### Defect formation energy, outward shift of the neighbours and maximum gap near the Fermi level of point defects in crystals that contain magnesium

Listed below are 11 point defects in crystals that contain magnesium together with their defect formation energy, outward shift of the neighbours and maximum gap near the Fermi level, each obtained from an r2SCAN calculation in VASP.

```
crystal     crystal structure                                                     defect  defect formation energy (eV)  mean outward shift of neighbours (Å)  max. gap near the Fermi level (eV)
Mg4TeSe2S                  Cm                         S-on-Te antisite, cell of 32 atoms                          -1.2                                -0.255                                2.81
MgScGaO4                 Imma  O vacancy (next to 2 Ga, 1 Mg and 1 Sc), cell of 27 atoms                           6.0                                -0.012                                2.79
Mg2TeSe                Pmn2_1                        Se-on-Te antisite, cell of 32 atoms                          -0.8                                -0.169                                2.61
Mg3Zn3SeS5               P3m1          Zn-on-Mg antisite (site 3 of 3), cell of 36 atoms                           1.4                                -0.076                                2.38
MgZn2O3                 I-4m2        O vacancy (next to 2 Mg and 2 Zn), cell of 29 atoms                           5.2                                -0.108                                2.33
Mg3In2SiO8                 Cm                 In vacancy (site 1 of 2), cell of 27 atoms                           9.5                                 0.163                                2.32
MgAlInO4                 Imma                               Mg vacancy, cell of 27 atoms                           9.0                                 0.159                                2.27
Mg5ZnO6                  Cmmm                  O vacancy (site 4 of 4), cell of 23 atoms                           6.2                                -0.035                                1.99
MgZnO2               I4_1/amd                                O vacancy, cell of 31 atoms                           5.7                                -0.063                                1.86
MgZn5O6                  C222                 Zn vacancy (site 3 of 3), cell of 23 atoms                           6.0                                 0.260                                1.48
MgZnCd2O4                  Pm          Zn-on-Cd antisite (site 2 of 2), cell of 32 atoms                          -0.8                                -0.187                                1.04
```

Crystals with a higher defect formation energy tend, on the whole, to have a larger outward shift of the neighbours as well. The Mg vacancy in MgAlInO4 and the Zn vacancy in MgZn5O6 illustrate an exception: the defect formation energy of the Mg vacancy in MgAlInO4 (9.0 eV) is higher than that of the Zn vacancy in MgZn5O6 (6.0 eV), but the outward shift of the neighbours of the Mg vacancy in MgAlInO4 (0.159 Å) is smaller than that of the Zn vacancy in MgZn5O6 (0.260 Å). Defect energies are given for neutral defects, with atoms exchanged with the pure elements.